### Notes on volume per atom and density in elemental crystals

The table lists volume per atom and density for 8 elemental crystals, all calculated with SCAN in ABACUS.

```
crystal  structure  volume per atom (Å³)  density (g/cm³)
Au             fcc                 17.21            19.00
Cu             fcc                 11.49             9.18
Nb             bcc                 17.94             8.60
Mg             hcp                 23.24             1.74
I             Fmmm                 38.29             5.50
Al             fcc                 15.79             2.84
Zr             bcc                 23.17             6.54
Bi             bcc                 30.45            11.40
```

Range of volume per atom: from 11.49 Å³ for Cu up to 38.29 Å³ for I. In this table the volume per atom and the density show no clear relation. Density follows from mean atomic mass divided by volume per atom. With mass in u and volume in Å³, multiply by 1.6605 for g/cm³.